Using LDA in FLEUR, we computed the band gaps of 6 crystals of space group Pnnm. The table summarizes what came out. The structures used here were first relaxed with PBEsol. The tabulated values were then calculated on those fixed structures. Note for newcomers: the mean atomic mass column comes from the chemical formula, not from the calculations.

| crystal | band gap (eV) | mean atomic mass (u) |
|---|---|---|
| CaBr2 | 4.4 | 66.6 |
| InSe | 0.2 | 96.9 |
| OsAs2 | 0.6 | 113.4 |
| RuAs2 | 0.4 | 83.6 |
| InTe | 0.0 | 121.2 |
| Hf2N | 0.0 | 123.7 |

Sorting by mean atomic mass and by band gap gives broadly opposite orders, since crystals with a higher mean atomic mass tend to have a smaller band gap. OsAs2 and InSe go against this tendency. The mean atomic mass of OsAs2 (113.4 u) is higher than that of InSe (96.9 u), yet its band gap (0.6 eV) is larger than the band gap of InSe (0.2 eV).